Listed here are 6 crystals that contain ruthenium together with their elastic constant C13 and formation energy. The values were computed with PBEsol in the unnamed plane-wave code. The column for mean atomic mass is obtained from the formula of each crystal and not from the calculations.

| crystal | structure | C13 (GPa) | mean atomic mass (u) | formation energy (eV/atom) |
|---|---|---|---|---|
| Al3Ni2Ru | P-3m1 | 104.46 | 50 | −0.6573 |
| Ru4Si3Ge | R3 | 130.17 | 70 | −0.5994 |
| ZrNbRuC | P-6m2 | 146.17 | 74 | −0.4348 |
| Ti2AlRu | P3m1 | 101.11 | 56 | −0.2440 |
| TiCuAgRu | P4mm | 120.95 | 80 | −0.1246 |
| PtRu5 | P-6m2 | 198.92 | 117 | 0.0075 |

As a tendency, the crystals whose elastic constant C13 is higher also show a higher mean atomic mass. An exception is found in Al3Ni2Ru and Ti2AlRu: the elastic constant C13 of Al3Ni2Ru is higher (104.46 GPa against 101.11 GPa), but its mean atomic mass of 50 u is lower than the 56 u of Ti2AlRu. The highest elastic constant C13 in the table is that of PtRu5, at 198.92 GPa, and the lowest is that of Ti2AlRu, at 101.11 GPa.